For 10 films with (001) faces, the minimum direct gap and surface energy were computed with r2SCAN in the unnamed code, and the results appear in the table.

```
crystal	crystal structure	film	minimum direct gap (eV)	surface energy (J/m²)
MgNb2S4(001)	Pnnm	8.4 Å	0.16	1.6
Sr3SiO(001)	Pnma	10.6 Å	0.29	0.6
ScN(001)	rock salt	20.3 Å	0.31	1.4
RuP4(001)	P-1	11.6 Å	0.51	1.5
Sr2NF(001)	Fd-3m	10.6 Å	1.15	0.5
TiO2(001)	I4_1/amd	14.6 Å	2.13	1.3
NbGaO4(001)	P2/c	12.4 Å	3.11	1.4
ZrO2(001)	Pnma	19.4 Å	4.40	0.9
SiO2(001)	P4_12_12	15.8 Å	4.52	2.2
RbCl(001)	rock salt	10.0 Å	5.48	0.1
```

At one end of the range was SiO2(001), with a surface energy of 2.2 J/m². At the other was RbCl(001), with 0.1 J/m². In this table, the surface energy and the minimum direct gap showed no clear relation to each other.